Each row holds one of 8 crystals of four elements. The columns give elastic constant C11, elastic constant C33, Debye temperature and mean nearest-neighbour distance. The values come from calculations with MACE-MPA-0+D3(BJ) in MACE.

\begin{tabular}{lrrrr}
\hline
crystal & C11 (GPa) & C33 (GPa) & elastic Debye temperature (K) & mean nearest-neighbour distance (Å) \\
\hline
Cu2HgSiSe4 (I-4) & 81.80 & 76 & 204.46 & 2.38 \\
Hg2GeSnP4 (I-4) & 97.94 & 95 & 219.93 & 2.41 \\
Al4InSb4P (I-4) & 87.94 & 78 & 263.39 & 2.53 \\
Sr2Ca2As2O (I4/mmm) & 123.25 & 94 & 326.51 & 2.62 \\
Ga2InCuO4 (P-6m2) & 242.48 & 357 & 445.43 & 1.98 \\
ZrHfGe2O8 (I-4m2) & 352.34 & 427 & 516.43 & 1.82 \\
ScTaSi2O8 (I-4m2) & 386.04 & 466 & 650.02 & 1.71 \\
Sc2Al2InN5 (R3m) & 416.80 & 450 & 762.73 & 2.16 \\
\hline
\end{tabular}

Where the elastic constant C11 is higher, the Debye temperature is usually higher too. One exception is Hg2GeSnP4. Its elastic constant C11 of 97.94 GPa exceeds the 87.94 GPa of Al4InSb4P. Its Debye temperature, 219.93 K, is nevertheless lower than the 263.39 K of Al4InSb4P. At 762.73 K, Sc2Al2InN5 has the highest Debye temperature in the table. At the other end stands Cu2HgSiSe4, with 204.46 K.